This data set lists the minimum direct gap, mean nearest-neighbour distance and density of 14 crystals of space group R3m, all calculated with AM05 in SIESTA 5.4.2.

| crystal | minimum direct gap (eV) | mean nearest-neighbour distance (Å) | density (g/cm³) |
|---|---|---|---|
| Ti3GeO8 | 3.546 | 1.78 | 2.0 |
| Ba3LaTa3O12 | 3.214 | 2.09 | 8.2 |
| Sr3LaTa3O12 | 3.203 | 2.06 | 7.6 |
| Ca3LaTa3O12 | 3.104 | 2.03 | 6.9 |
| KNbO3 | 2.930 | 2.08 | 4.6 |
| Al5AsP4 | 2.298 | 2.39 | 2.6 |
| Zn3Cd2S5 | 1.601 | 2.38 | 4.4 |
| MgZnTe2 | 1.456 | 2.70 | 4.5 |
| ScInCdO4 | 1.303 | 2.12 | 5.8 |
| Y2Sc2InN5 | 1.141 | 2.32 | 5.9 |
| MgPbTeSe | 1.065 | 2.94 | 6.6 |
| ZnCdTe2 | 0.848 | 2.70 | 5.6 |
| Cd2SeS | 0.802 | 2.57 | 5.1 |
| GaAlSb2 | 0.358 | 2.67 | 4.8 |

There is a tendency, with some exceptions, for the minimum direct gap to be smaller in crystals where the mean nearest-neighbour distance is larger. Al5AsP4 and ScInCdO4 go against this tendency. The mean nearest-neighbour distance of Al5AsP4 (2.39 Å) is larger than that of ScInCdO4 (2.12 Å), yet its minimum direct gap (2.298 eV) is larger than the minimum direct gap of ScInCdO4 (1.303 eV). A further exception is MgPbTeSe compared with GaAlSb2: MgPbTeSe has the larger mean nearest-neighbour distance (2.94 Å against 2.67 Å), yet its minimum direct gap of 1.065 eV is larger than the 0.358 eV found for GaAlSb2.